### Crystals with the half-Heusler structure and their density of states near the Fermi level and lattice parameter a

We calculated the density of states near the Fermi level and lattice parameter a of 10 crystals with the half-Heusler structure with PBE, using the unnamed code, and collected the results in the table.

```
crystal	DOS within 0.2 eV of the Fermi level (states/eV per atom)	a (Å)
DyPtBi	2.683	6.779
NiMoSi	0.896	5.604
ScHF	0.611	5.094
NiPbC	0.594	5.769
InHF	0.562	5.603
YHF	0.426	5.423
NiGeC	0.410	5.249
MgAuSn	0.349	6.513
NiSiC	0.307	5.062
LuPtBi	0.083	6.680
```

The lattice parameter a ranges from 5.062 Å for NiSiC up to 6.779 Å for DyPtBi. In this table, lattice parameter a and density of states near the Fermi level show no clear relation. Averaged over the 3 crystals that contain carbon, the lattice parameter a is 5.360 Å. The remaining crystals average 5.957 Å.